Using SevenNet 0.13.0 with SevenNet-l3i5, I calculated the elastic constant C11, Poisson's ratio and longitudinal speed of sound of 13 crystals of three elements, and these are the values.

| crystal | C11 (GPa) | Poisson's ratio | longitudinal speed of sound (km/s) |
|---|---|---|---|
| YAlO3 (R32) | 291 | 0.3100 | 7.43 |
| VMo2C3 (P-6m2) | 537 | 0.3012 | 8.56 |
| CoPtSi (P6_3/mmc) | 361 | 0.4070 | 5.29 |
| TaNbN (P3m1) | 375 | 0.3455 | 5.65 |
| InFe3C (Pm-3m) | 342 | 0.4037 | 6.22 |
| TiSiC2 (P6_3mc) | 261 | 0.3476 | 8.30 |
| Nb2CO (R-3m) | 250 | 0.4108 | 5.01 |
| FeCoSi4 (R-3m) | 204 | 0.4500 | 6.38 |
| Ta2NbN3 (R32) | 563 | 0.2581 | 6.88 |
| Hf2Sn3O10 (R-3m) | 310 | 0.3417 | 5.21 |
| TaAlFe2 (Heusler) | 327 | 0.3705 | 5.89 |
| Hf3NbN4 (Pm-3m) | 490 | 0.3335 | 5.73 |
| GaInBi2 (P4_2/nmc) | 35 | 0.4455 | 1.96 |

Broadly, the Poisson's ratio falls as the elastic constant C11 rises across the table, though not in every case. One exception is CoPtSi: its elastic constant C11 is higher than that of YAlO3 (361 GPa against 291 GPa), yet its Poisson's ratio is higher (0.4070 against 0.3100). I find a further exception in TiSiC2 and InFe3C. For TiSiC2 I get an elastic constant C11 of 261 GPa and a Poisson's ratio of 0.3476, whereas InFe3C, with the higher elastic constant C11 of 342 GPa, has a Poisson's ratio of 0.4037, which is higher.